Table of maximum atomic spin moment and maximum gap near the Fermi level for point defects in crystals that contain tungsten

Each of the 10 point defects in crystals that contain tungsten below is given with its maximum atomic spin moment and maximum gap near the Fermi level. These were calculated with PBEsol in GPAW 26.7.0. Before these calculations, all crystal structures had been relaxed with PBE.

```
crystal,crystal structure,defect,max. spin moment of an atom (μB),max. gap near the Fermi level (eV)
La2HfWO8,Pc,"La vacancy (site 2 of 2), cell of 23 atoms",0.355,2.823
MgZnW2O8,P2,"Cl-doped, cell of 24 atoms",0.593,2.492
Ca2WMoO8,C2,12.5% N,0.247,2.196
Li2ZrWO6,R3,16.7% N,0.252,1.835
Li2CuW2O8,P-1,6.25% N,0.362,1.754
ZnWO4,P2/c,"Cu-doped, cell of 24 atoms",0.611,1.621
TiWBi2O8,C2,12.5% N,0.271,1.200
WTe2,–,"W-on-Te antisite, sheet, cell of 36 atoms",0.806,0.897
Li2HfWO6,R3,"Pt-doped, cell of 40 atoms",0.722,0.576
WMoO6,P4mm,"O interstitial, cell of 33 atoms",1.052,0.314
```

The maximum atomic spin moment and the maximum gap near the Fermi level tend to run opposite. A larger maximum atomic spin moment usually comes with a smaller maximum gap near the Fermi level. Cl-doped MgZnW2O8 and TiWBi2O8 with 12.5% N go against this. The maximum atomic spin moment of Cl-doped MgZnW2O8 is larger, 0.593 μB against 0.271 μB. Yet its maximum gap near the Fermi level is larger, 2.492 eV against 1.200 eV.